Consider the 8 point defects in crystals that contain aluminium in the table below, whose density of states near the Fermi level, maximum shift of a host atom and defect formation energy have been obtained from LDA calculations run in Quantum ESPRESSO.

| crystal | crystal structure | defect | DOS within 0.4 eV of the Fermi level (states/eV per atom) | max. shift of a host atom (Å) | defect formation energy (eV) |
|---|---|---|---|---|---|
| Ti4AlInC2 | P-6m2 | In vacancy, cell of 31 atoms | 0.5 | 0.025 | 2.537 |
| ScAl3 | Cu3Au type | Sc vacancy, cell of 31 atoms | 0.3 | 0.063 | 2.632 |
| Al4Ni2AgRu | P4/mmm | Ni vacancy (site 1 of 2), cell of 31 atoms | 0.4 | 0.085 | 1.184 |
| TiAlMoC | P-6m2 | Ti vacancy, cell of 31 atoms | 0.5 | 0.102 | 4.630 |
| BaAl4 | I4/mmm | Al vacancy (4-fold site), +1.5% biaxial strain in the (001) plane, cell of 24 atoms | 0.3 | 0.142 | 1.258 |
| Zr2AlC | P6_3/mmc | Zr vacancy, cell of 31 atoms | 0.5 | 0.164 | 5.960 |
| Al2Cu3Ru3 | R-3m | Ru-on-Al antisite, cell of 32 atoms | 0.7 | 0.195 | 1.565 |
| Al2Ga2PN3 | Pmm2 | Al vacancy (next to 2 N), cell of 31 atoms | 0.1 | 0.503 | 3.135 |

No clear connection between the defect formation energy and the maximum shift of a host atom can be read from these values. The maximum shift of a host atom ranges from 0.025 Å for the In vacancy in Ti4AlInC2 up to 0.503 Å for the Al vacancy in Al2Ga2PN3.

All defects considered here are neutral, and their energies are given for atoms exchanged with the pure elements.